### Minimum direct gaps across a set of crystals that contain sulfur

The values in this table were calculated, not taken from elsewhere: minimum direct gaps for 18 crystals that contain sulfur, from TPSS runs in VASP. I used structures that had been relaxed beforehand with r2SCAN. Unlike the other columns, the mean atomic mass came from the formula alone.

| crystal | structure | mean atomic mass (u) | minimum direct gap (eV) |
|---|---|---|---|
| BeS | wurtzite | 21 | 5.3 |
| K2S | antifluorite | 37 | 3.0 |
| Mg3ZnS4 | P3m1 | 33 | 2.9 |
| Mg8Se5S3 | R3m | 43 | 2.9 |
| HgSO4 | Pmn2_1 | 49 | 2.1 |
| MgZn5Se3S3 | P3m1 | 57 | 1.8 |
| FeS2 | Pnnm | 40 | 1.4 |
| ScGe3H3S6 | R3m | 35 | 1.4 |
| HfSnS4 | P-4m2 | 71 | 1.3 |
| ZrSnS4 | P-4m2 | 56 | 1.1 |
| KNiPS4 | P4_2/mnm | 37 | 1.0 |
| CdPbTeS | R3m | 120 | 1.0 |
| GaCuS2 | I-42d | 49 | 1.0 |
| SnSeS | C2 | 77 | 0.7 |
| Cd2SnPb2S5 | R3m | 92 | 0.6 |
| Zn4TeSeS2 | P3m1 | 67 | 0.5 |
| Pb5Se2S3 | Immm | 129 | 0.4 |
| PdPbS2 | Imma | 94 | 0.3 |

There was a general tendency for a larger minimum direct gap to go with a lower mean atomic mass. This did not hold for MgZn5Se3S3 compared with KNiPS4. With a larger minimum direct gap of 1.8 eV against 1.0 eV, MgZn5Se3S3 still had a higher mean atomic mass, 57 u against 37 u.

The minimum direct gap ranged from 0.3 eV for PdPbS2 up to 5.3 eV for BeS. The 4 crystals that contain lead had a mean minimum direct gap of 0.6 eV, against 1.9 eV for the rest.